The 11 crystals that contain silicon in this table are compared by band gaps. The calculations used HSE06 and were run in VASP 6.6.1. All calculations used structures previously relaxed with PBE. Unlike the calculated properties, the mean atomic mass requires nothing beyond the formula.

| crystal | mean atomic mass (u) | band gap (eV) |
|---|---|---|
| SiGe5Sb8 (Pm) | 97.52 | 0.00 |
| Hf2SiSnO8 (Pmmm) | 52.65 | 3.54 |
| Si2GeSn (P-4m2) | 61.88 | 0.70 |
| TiSiO4 (P-6m2) | 23.32 | 5.45 |
| ZrSi2Ge3 (P3m1) | 60.88 | 0.63 |
| Hf2SiSnO8 (Cmm2) | 52.65 | 4.43 |
| Hf4SiGeSn2O16 (Pmmm) | 54.50 | 3.51 |
| SiCO4 (C222_1) | 17.35 | 8.38 |
| Hf2SiGe3N8 (Pm) | 51.07 | 3.08 |
| Si3CO8 (C2) | 18.69 | 7.70 |
| TiSi3O8 (C2) | 21.68 | 6.16 |

In most of the table, where the band gap is larger, the mean atomic mass is lower. The tendency does not hold for Hf2SiSnO8 (Pmmm) and Hf2SiGe3N8. The band gap of Hf2SiSnO8 (Pmmm), 3.54 eV, is larger than that of Hf2SiGe3N8, 3.08 eV, but its mean atomic mass, 52.65 u, is higher than the 51.07 u of Hf2SiGe3N8.